### Computed maximum shift of a host atom and outward shift of the neighbours of selected point defects in crystals that contain rubidium

This entry collects calculated values of the maximum shift of a host atom and outward shift of the neighbours for 16 point defects in crystals that contain rubidium. All calculations were carried out in VASP 6.6.1 at the PBE level.

```
crystal      crystal structure                                                     defect  max. shift of a host atom (Å)  mean outward shift of neighbours (Å)
RbBe2BO3F2                 R32                                B vacancy, cell of 35 atoms                           0.12                                   0.1
Rb4FeSbCl12             P4/mmm                 Cl vacancy (site 2 of 4), cell of 35 atoms                           0.64                                  -0.1
RbI                  rock salt                                I vacancy, cell of 31 atoms                           0.01                                   0.0
Rb3AuO2                   R-3c                               Rb vacancy, cell of 23 atoms                           0.69                                   0.3
Rb4VS4                   P-43m                                V vacancy, cell of 35 atoms                           0.85                                   0.9
Rb2S              antifluorite                               Rb vacancy, cell of 23 atoms                           0.22                                   0.1
CsRbICl                   P4mm                               Rb vacancy, cell of 31 atoms                           0.80                                   0.1
RbMgF3        cubic perovskite                               Mg vacancy, cell of 34 atoms                           0.26                                   0.3
RbLaRu2O6               P4/mmm                  O vacancy (site 1 of 3), cell of 29 atoms                           0.14                                  -0.1
Rb6AsP                   P-6m2  Rb vacancy (next to 3 As, 1 P and 7 Rb), cell of 23 atoms                           0.76                                  -0.2
RbLiCu2Te2               P-3m1                        Cu-on-Li antisite, cell of 24 atoms                           0.82                                  -0.1
RbF                   P6_3/mmc                                F vacancy, cell of 31 atoms                           0.12                                   0.1
CsRbGeF6                 F-43m                        Cs-on-Rb antisite, cell of 36 atoms                           0.05                                   0.0
Rb3NbO8                  I-42m                 Rb vacancy (8-fold site), cell of 23 atoms                           0.21                                   0.1
Rb                         P-1                 Rb vacancy (site 2 of 8), cell of 23 atoms                           0.52                                  -0.1
RbCu4S3                 P4/mmm                               Cu vacancy, cell of 31 atoms                           0.16                                   0.0
```

- The maximum shift of a host atom ranges from 0.01 Å for the I vacancy in RbI to 0.85 Å for the V vacancy in Rb4VS4.
- The values of the maximum shift of a host atom and of the outward shift of the neighbours appear largely unrelated in the present selection.
- Of the crystals listed, 4 contain fluorine. Their maximum shift of a host atom averages 0.14 Å, while the remaining crystals average 0.48 Å.